# Effective hole mass and volume per atom of crystals that contain gallium

Each row is one of 14 crystals that contain gallium. The effective hole mass and volume per atom come from calculations with LAK. The program was VASP.

| crystal | structure | hole mass (mₑ) | volume per atom (Å³) |
|---|---|---|---|
| ScGa2BN4 | Pm | 0.476 | 10.99 |
| GaAlN2 | P-4m2 | 0.561 | 11.13 |
| GaBPN | P3m1 | 0.390 | 12.11 |
| YGaN2 | R-3m | 0.736 | 12.26 |
| GaIn3N4 | P3m1 | 0.182 | 15.07 |
| ScGaIn4N6 | P3 | 0.549 | 15.16 |
| GaCuS2 | P3m1 | 0.875 | 17.69 |
| GaAlP2 | P-4m2 | 0.322 | 20.89 |
| Ga3InP4 | P-43m | 0.246 | 22.43 |
| GaAlAs2 | P-4m2 | 0.210 | 23.74 |
| GaAlAs2 | P3m1 | 0.227 | 23.75 |
| Ga4SbAs2P | P-42m | 0.121 | 24.76 |
| GaInAsP | P-4m2 | 0.162 | 25.29 |
| Al5Ga2In3As10 | Pm | 0.214 | 25.39 |

Of all the crystals here, GaCuS2 has the largest effective hole mass: 0.875 mₑ. At the other end sits Ga4SbAs2P, with 0.121 mₑ. Here effective hole mass and volume per atom mostly move in opposite directions. A larger effective hole mass usually comes with a smaller volume per atom.

GaCuS2 is an exception. Its effective hole mass is larger than that of ScGa2BN4 (0.875 mₑ against 0.476 mₑ). Yet its volume per atom is larger: 17.69 Å³ against 10.99 Å³. Another counter-example is Ga3InP4 compared with GaIn3N4. The larger effective hole mass belongs to Ga3InP4, with 0.246 mₑ against 0.182 mₑ. Even so, Ga3InP4 has a volume per atom of 22.43 Å³, which is larger than the 15.07 Å³ of GaIn3N4. The series GaAlN2 0.561 mₑ, GaAlP2 0.322 mₑ, GaAlAs2 (P-4m2) 0.210 mₑ changes one element at a time, down a single group. The effective hole mass drops steadily along it.